**Crystals of space group Cmcm: densities**

In this exercise we look at 19 crystals of space group Cmcm. Their densities were calculated with PBE, using VASP, and are listed in the table. Only the formula is needed for the mean atomic mass, so it does not depend on the calculations.

```
crystal	density (g/cm³)	mean atomic mass (u)
BeC	2.65	10.5
BN	2.78	12.4
AlB2N3	2.36	15.1
Be2S	1.84	16.7
MgC	2.92	18.2
BeS	2.08	20.5
Na	1.03	23.0
Si3C	2.83	24.1
CaC	2.63	26.0
Sc3Al2	2.97	37.8
Ca	1.57	40.1
Sr2Li	2.46	60.7
Zr3H	6.41	68.7
AgCl	5.57	71.7
As	5.43	74.9
BaS	4.18	84.7
TbO	8.21	87.5
Hg2O	8.33	139.1
BiAs	8.34	142.0
```

At the top of the range of density is BiAs with 8.34 g/cm³. At the bottom is Na with 1.03 g/cm³. On the whole, the mean atomic mass is higher where the density is higher. Compare BN with Ca. The density of BN is higher (2.78 g/cm³ against 1.57 g/cm³), while its mean atomic mass is lower (12.4 u against 40.1 u). Why is Ca the less dense crystal when its atoms are heavier than those of BN? The volume per atom decides it. It is 42.4 Å³ for Ca and 7.4 Å³ for BN, and since density is mean atomic mass over volume per atom, the larger volume wins. With almost equal density, 8.21 g/cm³ for TbO and 8.34 g/cm³ for BiAs, the two crystals still differ clearly in mean atomic mass, 87.5 u against 142.0 u. The series BeC 2.65 g/cm³, MgC 2.92 g/cm³, CaC 2.63 g/cm³ replaces one element by the next in its group, yet the density rises at some steps and falls at others.

Since PBE usually gives volumes slightly larger than measured, the densities it gives are slightly too low.